**Crystals that contain magnesium: density, density of states near the Fermi level and band gap**

GPAW 26.7.0 was used to calculate the density, density of states near the Fermi level and band gap of 8 crystals that contain magnesium with PBE, and the results were entered in the table.

| crystal | density (g/cm³) | DOS within 0.2 eV of the Fermi level (states/eV per atom) | band gap (eV) |
|---|---|---|---|
| MgO2 (rutile) | 2.65 | 1.64 | 0.0 |
| MgSc2C2 (P-3m1) | 3.41 | 0.06 | 0.0 |
| MgAl2Cu (Cmcm) | 3.53 | 0.28 | 0.0 |
| Y4MgScRh2 (R-3m) | 5.59 | 0.91 | 0.0 |
| MgCuSb (half-Heusler) | 5.71 | 0.15 | 0.0 |
| MgInNi2 (Heusler) | 7.21 | 0.61 | 0.0 |
| MgAg4Ge (P-6m2) | 8.07 | 0.28 | 0.0 |
| MgAu2C2 (P-3m1) | 10.12 | 0.55 | 0.0 |

The density of states near the Fermi level and the density showed no evident connection among these crystals. Of the crystals listed, MgAu2C2 had the highest density, 10.12 g/cm³, and MgO2 had the lowest density, 2.65 g/cm³.